## Films that contain carbon: minimum direct gap and ionisation energy

The following 7 films that contain carbon were calculated with PW91 in SIESTA 5.4.2, and the table gives their minimum direct gap and ionisation energy. The input structures were relaxed with PBEsol prior to this work.

| crystal | crystal structure | film | minimum direct gap (eV) | ionisation energy (eV) |
|---|---|---|---|---|
| Pb3Se2C3O7(010) | – | 8 Å, Se at the surface | 1.73 | 4.96 |
| PbCO3(010) | – | 8 Å, O at the surface | 3.52 | 6.61 |
| VGaC2(11-20) | P6_3mc | 5.0 Å | 0.48 | 4.33 |
| Pb3C3S2O7(010) | – | 8 Å, S at the surface | 2.19 | 5.39 |
| SnC(10-10) | wurtzite | 9.2 Å, H-capped | 2.14 | 4.49 |
| TiSiC2(11-20) | P6_3mc | 8.1 Å | 0.60 | 4.03 |
| Si3C(100) | Pmn2_1 | 6.7 Å | 0.51 | 4.65 |

Of the crystals listed, PbCO3(010) has the highest ionisation energy, at 6.61 eV, and TiSiC2(11-20) the lowest, at 4.03 eV. The minimum direct gap and the ionisation energy broadly rise together: a larger minimum direct gap usually comes with a higher ionisation energy. The tendency does not hold for SnC(10-10) compared with Pb3Se2C3O7(010). With a larger minimum direct gap (2.14 eV, against 1.73 eV for Pb3Se2C3O7(010)), SnC(10-10) has a lower ionisation energy, 4.49 eV against 4.96 eV. Averaged over the 3 crystals that contain lead, the ionisation energy is 5.65 eV, against 4.38 eV for the remaining crystals.